This table covers 13 crystals of two elements. For each crystal it gives the elastic constant C13, minimum optical phonon frequency and volume per atom. The values come from calculations with PET-OMAD-S, run in UPET.

```
crystal,structure,C13 (GPa),min. optical phonon at Γ (cm⁻¹),volume per atom (Å³)
SiSe2,I-42d,22.20,64.2,25.37
MgAg,R-3m,28.43,116.4,18.11
Ge11Pb,P3m1,29.60,23.4,24.18
Si5Ge7,P3,33.56,66.8,21.46
GeS,R3m,38.50,116.0,19.49
NbGa3,I4/mmm,53.47,94.0,15.46
Ti3Al,P6_3/mmc,71.55,48.4,16.13
ZrCd3,I4/mmm,74.54,70.1,20.44
V2Ga,I4/mmm,100.27,206.0,13.51
RhTe,NiAs type,103.01,83.3,19.69
HfAu,P4/nmm,107.04,95.0,18.83
TaNi3,I4/mmm,162.80,165.7,11.90
NbW4,I4/mmm,191.81,100.1,16.04
```

Crystals with a higher minimum optical phonon frequency mostly have a smaller volume per atom. Compare RhTe with Ti3Al. The minimum optical phonon frequency is higher for RhTe (83.3 cm⁻¹ against 48.4 cm⁻¹). The volume per atom is larger for RhTe (19.69 Å³ against 16.13 Å³). This runs against the tendency.